## Table of density of states near the Fermi level and net spin moment per atom for crystals of three elements

Below are density of states near the Fermi level and net spin moment per atom of 9 crystals of three elements. All values were calculated with RPBE using Quantum ESPRESSO 7.5. Geometry relaxation was done separately, with PBEsol.

```
crystal  structure  DOS within 0.2 eV of the Fermi level (states/eV per atom)  net moment per atom (μB)
FeCoPt        Imm2                                                        1.1                       1.6
FeCoPd        P3m1                                                        1.2                       1.6
InFeO3        R-3c                                                        0.6                       0.5
Ni2PdPt       Pmmm                                                        1.5                       0.5
NaVSe2        R-3m                                                        1.1                       0.5
CrFeSi2       P2_1                                                        0.8                       0.3
Hf4CrN5       I4/m                                                        0.4                       0.2
TiNbO4       I-4m2                                                        0.5                       0.1
GaCuO2        P3m1                                                        0.4                       0.0
```

Mean net spin moment per atom: 1.0 μB for the 4 entries that contain iron, 0.3 μB for the rest. Crystals with a higher density of states near the Fermi level mostly have a larger net spin moment per atom as well. Counterexample: Ni2PdPt, density of states near the Fermi level 1.5 states/eV per atom, net spin moment per atom 0.5 μB, against FeCoPt, density of states near the Fermi level 1.1 states/eV per atom, net spin moment per atom 1.6 μB. The density of states near the Fermi level is higher for Ni2PdPt, the net spin moment per atom smaller.